**Density, mean nearest-neighbour distance and bulk modulus across a set of crystals that contain barium**

Listed below are density, mean nearest-neighbour distance and bulk modulus of 7 crystals that contain barium. Every value was calculated with vdW-DF-C09 using SIESTA 5.4.2.

\begin{tabular}{lrrr}
\hline
crystal & density (g/cm³) & mean nearest-neighbour distance (Å) & bulk modulus (GPa) \\
\hline
Ba3Al2In2 (Immm) & 4.672 & 3.0931 & 30 \\
Ba3Al2Pb2 (Immm) & 5.884 & 3.0920 & 34 \\
BaCd2TeC (P3m1) & 6.612 & 2.5987 & 54 \\
BaPbO3 (cubic perovskite) & 8.045 & 2.3428 & 107 \\
BaTaO3 (cubic perovskite) & 8.939 & 2.2103 & 195 \\
Ba2CaWO6 (I4/m) & 6.718 & 2.1425 & 124 \\
Ba2CaMoO6 (I4/m) & 5.764 & 2.1376 & 123 \\
\hline
\end{tabular}

As a rule, a higher bulk modulus goes with a smaller mean nearest-neighbour distance in this table. BaTaO3 runs against this: its bulk modulus is higher than that of Ba2CaMoO6 (195 GPa against 123 GPa), yet its mean nearest-neighbour distance, 2.2103 Å, is larger than the 2.1376 Å of Ba2CaMoO6. At the top of the range, BaTaO3 reaches a bulk modulus of 195 GPa. At the bottom stands Ba3Al2In2 with 30 GPa.